## Electron affinity, ionisation energy and band gap of films that contain tin

We calculated the electron affinity, ionisation energy and band gap of 9 films that contain tin with PW91, using VASP, and collected the results in the table below. The structures come from an earlier relaxation with PBE.

| crystal | crystal structure | film | electron affinity (eV) | ionisation energy (eV) | band gap (eV) |
|---|---|---|---|---|---|
| SnGeSiC(11-20) | P3m1 | 7.5 Å | 4.434 | 4.6 | 0.16 |
| GeSn(110) | zinc blende | 11.0 Å, H-capped | 4.242 | 4.5 | 0.30 |
| ZnSnO3(11-20) | R3c | 10.7 Å | 6.190 | 7.0 | 0.85 |
| Sn5Se3S2(11-20) | R-3m | 8.4 Å | 3.790 | 4.7 | 0.89 |
| SnPb2Se2S(11-20) | P3m1 | 8.6 Å | 3.532 | 4.5 | 1.00 |
| SnPb2SeS2(11-20) | P3m1 | 8.5 Å | 3.373 | 4.5 | 1.10 |
| SnS2(001) | Fd-3m | 5.3 Å | 4.818 | 6.0 | 1.17 |
| Si2Sn(11-20) | P3m1 | 8.3 Å, H-capped | 3.506 | 4.7 | 1.23 |
| ScSnSe2I(100) | I-4m2 | 9.0 Å | 4.315 | 5.7 | 1.39 |

The largest electron affinity belongs to ZnSnO3(11-20) (6.190 eV), the smallest electron affinity to SnPb2SeS2(11-20) (3.373 eV). Crystals with a higher ionisation energy tend to have a larger electron affinity as well. Si2Sn(11-20) and GeSn(110) run the other way. The ionisation energy of Si2Sn(11-20), at 4.7 eV, is higher than the 4.5 eV of GeSn(110), yet the electron affinity of Si2Sn(11-20) is smaller, at 3.506 eV against 4.242 eV.